Calculations with HSEsol, performed in VASP, provide the band gap and ionisation energy of 8 films with (11-20) faces that contain arsenic, which are shown in the table. Before these calculations, the structures had been relaxed with PBEsol.

```
crystal              crystal structure                    film  band gap (eV)  ionisation energy (eV)
Ga2In2SbAsN2(11-20)                  –  7 Å, Sb at the surface          0.437                     4.8
Ga4InSbAs4(11-20)                  R3m                   8.3 Å          1.447                     5.3
AlInSbAs(11-20)                    R3m                   6.5 Å          0.718                     5.4
GaInAs2(11-20)                     R3m                   8.3 Å          1.662                     5.4
GaIn2As3(11-20)                   P3m1                   6.3 Å          0.867                     5.4
Al4SbAs2P(11-20)                   R3m                  10.2 Å          0.985                     5.5
AlIn2AsP2(11-20)                  P3m1                   8.2 Å          1.850                     5.7
Al2InAsP2(11-20)                  P3m1                   8.0 Å          1.919                     6.0
```

The highest ionisation energy in the table belongs to Al2InAsP2(11-20) (6.0 eV), while Ga2In2SbAsN2(11-20) has the lowest (4.8 eV). In general, the band gap is larger where the ionisation energy is higher, with some exceptions. The comparison of AlInSbAs(11-20) with Ga4InSbAs4(11-20) runs against this pattern. Although AlInSbAs(11-20) has a higher ionisation energy (5.4 eV versus 5.3 eV), its band gap of 0.718 eV is smaller than that of Ga4InSbAs4(11-20) (1.447 eV). Al4SbAs2P(11-20) and GaInAs2(11-20) also do not follow the tendency. Of the two, Al4SbAs2P(11-20) has the higher ionisation energy, 5.5 eV against 5.4 eV. Its band gap, however, is smaller, at 0.985 eV against 1.662 eV for GaInAs2(11-20). Of the crystals listed, 3 contain phosphorus. Their mean ionisation energy is 5.7 eV, while the mean for all others is 5.3 eV.